## Band gap and mean nearest-neighbour distance of sheets that contain oxygen

Each row gives band gap and mean nearest-neighbour distance for one of 14 sheets that contain oxygen. The numbers were calculated with PBE+D3(BJ), using VASP 6.6.1.

```
crystal                   form  band gap (eV)  mean nearest-neighbour distance (Å)
SnO2        parallel, O over O           2.33                               2.1181
ScAlO3                4 layers           0.00                               1.8652
NbO2                  3 layers           0.00                               2.0760
Sr2CuI2O2             2 layers           0.00                               2.5647
CuSnO2                5 layers           0.00                               2.0347
ScGaO3                4 layers           0.00                               1.9167
VBrClO                3 layers           0.00                               2.1333
AlGaO3                2 layers           0.00                               1.8353
Hg3B2O6           single layer           3.41                               1.5543
MgSnO2            single layer           2.48                               2.0578
TaNbMo2O11            2 layers           2.35                               1.8126
NiO2                  3 layers           0.92                               1.8805
ZnSn7O8               2 layers           1.27                               2.1654
BNO2                  3 layers           0.00                               1.4420
```

The largest mean nearest-neighbour distance in the table belongs to Sr2CuI2O2, at 2.5647 Å. The smallest belongs to BNO2, at 1.4420 Å. The mean nearest-neighbour distance does not follow the band gap in any obvious way.